Gap between filled and empty levels and maximum atomic spin moment of point defects in crystals that contain oxygen

Calculations with PBEsol+U in SIESTA 5.4.2 give the gap between filled and empty levels and maximum atomic spin moment of the 13 point defects in crystals that contain oxygen shown in the table. These calculations start from structures relaxed with r2SCAN.

```
crystal    crystal structure                             defect  gap between filled and empty levels (eV)  max. spin moment of an atom (μB)
ZnO                 wurtzite         Cr-doped, cell of 48 atoms                                      0.00                             3.518
CuScO2              P6_3/mmc          P-doped, cell of 32 atoms                                      0.00                             0.441
BaCu2O2             I4_1/amd          P-doped, cell of 30 atoms                                      0.00                             0.436
ZnAlInO4                Imma         Cd-doped, cell of 28 atoms                                      0.00                             0.160
CrPO4                   Cmcm                             25% Sn                                      0.00                             2.883
MnH4Cl2O2               C2/m         Se-doped, cell of 36 atoms                                      0.00                             4.662
LiVPO5                  Pnma         Mg-doped, cell of 32 atoms                                      0.00                             1.381
Ta2O5                   C2/c         Mn-doped, cell of 28 atoms                                      0.11                             2.384
Mg2V2O7                  P-1                           3.57% As                                      0.94                             1.067
BiVO4                 I4_1/a         Hf-doped, cell of 24 atoms                                      0.96                             0.945
MgZn2O3                 Imm2                             10% Mn                                      0.97                             4.539
Mg6NiO8                Fm-3m  Li interstitial, cell of 61 atoms                                      1.03                             0.953
Ga2O3                   C2/m         Fe-doped, cell of 40 atoms                                      2.24                             4.186
```

Knowing the gap between filled and empty levels of a crystal in this table says little about its maximum atomic spin moment. Although the gap between filled and empty levels of Hf-doped BiVO4 (0.96 eV) nearly equals that of MgZn2O3 with 10% Mn (0.97 eV), the maximum atomic spin moment differs clearly, 0.945 μB for Hf-doped BiVO4 and 4.539 μB for MgZn2O3 with 10% Mn.